Formation energy, Fermi velocity and density of states near the Fermi level were calculated for 11 crystals that contain copper with r2SCAN in GPAW and are collected below. Mean atomic mass: taken from the formula, not computed.

| crystal | mean atomic mass (u) | formation energy (eV/atom) | mean Fermi velocity (×10⁵ m/s) | DOS within 0.2 eV of the Fermi level (states/eV per atom) |
|---|---|---|---|---|
| Hf3Cu (Cu3Au type) | 149.75 | 0.1257 | 2.30 | 1.339 |
| VCu3 (P4/mmm) | 60.40 | 0.0661 | 3.84 | 0.716 |
| CuSbS2 (R3m) | 62.36 | -0.0565 | 4.68 | 0.555 |
| Ni2CuSn (Heusler) | 74.91 | -0.0949 | 6.49 | 0.518 |
| HfCu2 (I4/mmm) | 101.86 | -0.1231 | 2.65 | 0.467 |
| CuSbSe2 (R3m) | 85.81 | -0.0115 | 4.16 | 0.463 |
| CuPd2Ge (Heusler) | 87.25 | -0.2996 | 8.04 | 0.413 |
| CuSbTe2 (R3m) | 110.13 | 0.0938 | 4.11 | 0.393 |
| CuAg (P4/mmm) | 85.71 | 0.1162 | 10.41 | 0.280 |
| AlCuAg2 (Cm) | 76.57 | -0.0368 | 10.69 | 0.257 |
| InCuGe (half-Heusler) | 83.67 | 0.2069 | 9.22 | 0.226 |

In most rows a higher Fermi velocity goes with a lower density of states near the Fermi level. Exception: Ni2CuSn has the higher Fermi velocity (6.49 ×10⁵ m/s vs 4.11 ×10⁵ m/s for CuSbTe2), but its density of states near the Fermi level is higher (0.518 states/eV per atom vs 0.393 states/eV per atom). CuSbS2 against HfCu2 is a further case. The Fermi velocity of CuSbS2 is higher (4.68 ×10⁵ m/s against 2.65 ×10⁵ m/s), while its density of states near the Fermi level, at 0.555 states/eV per atom, is higher than the 0.467 states/eV per atom found for HfCu2. Group series CuSbS2 4.68 ×10⁵ m/s, CuSbSe2 4.16 ×10⁵ m/s, CuSbTe2 4.11 ×10⁵ m/s: Fermi velocity goes down at each step.